The table below lists the outward shift of the neighbours, gap between filled and empty levels and defect formation energy of 12 point defects in crystals that contain oxygen, all calculated with PBE in the unnamed code.

```
crystal,crystal structure,defect,mean outward shift of neighbours (Å),gap between filled and empty levels (eV),defect formation energy (eV)
ZrHfSi2O8,I-4,"Zr vacancy, cell of 59 atoms",0.21,0.20,16.095
Si2GeSnO8,Cmmm,"Si vacancy, cell of 23 atoms",0.17,0.00,12.877
RbBe2BO3F2,R32,"B vacancy, cell of 35 atoms",0.12,0.00,11.440
SrMoO4,I4_1/a,"Sr vacancy, cell of 23 atoms",0.12,0.00,10.775
TaAlN2O,Cc,"N vacancy (next to 1 Al and 2 Ta), cell of 39 atoms",-0.09,0.24,4.318
Cd2SnO4,Pbam,"Cd vacancy, cell of 27 atoms",0.15,0.00,4.305
ScAlGa6O12,P1,"O vacancy (site 11 of 12), cell of 39 atoms",-0.05,1.91,4.279
CrPb2O5,C2/m,"Pb vacancy (3-fold site), cell of 31 atoms",0.46,1.23,3.819
Mg2Zn5O7,R3m,"Zn-on-Mg antisite (site 1 of 2), cell of 42 atoms",0.02,0.95,2.307
GaBO3,R-3c,"B-on-Ga antisite, cell of 40 atoms",-0.05,3.40,1.303
LiAgO,P-42m,"Li-on-Ag antisite, cell of 24 atoms",-0.26,1.00,-2.255
AlInO3,R3m,"Al-on-In antisite, cell of 35 atoms",-0.19,2.03,-3.122
```

A larger gap between filled and empty levels generally goes along with a lower defect formation energy in this set. An example of an exception is provided by the Zr vacancy in ZrHfSi2O8 and the Sr vacancy in SrMoO4. The gap between filled and empty levels is larger for the Zr vacancy in ZrHfSi2O8 (0.20 eV) than for the Sr vacancy in SrMoO4 (0.00 eV), but the defect formation energy is higher for the Zr vacancy in ZrHfSi2O8, at 16.095 eV against 10.775 eV. All defects are taken to be neutral, with energies given for exchange of atoms with the pure elements.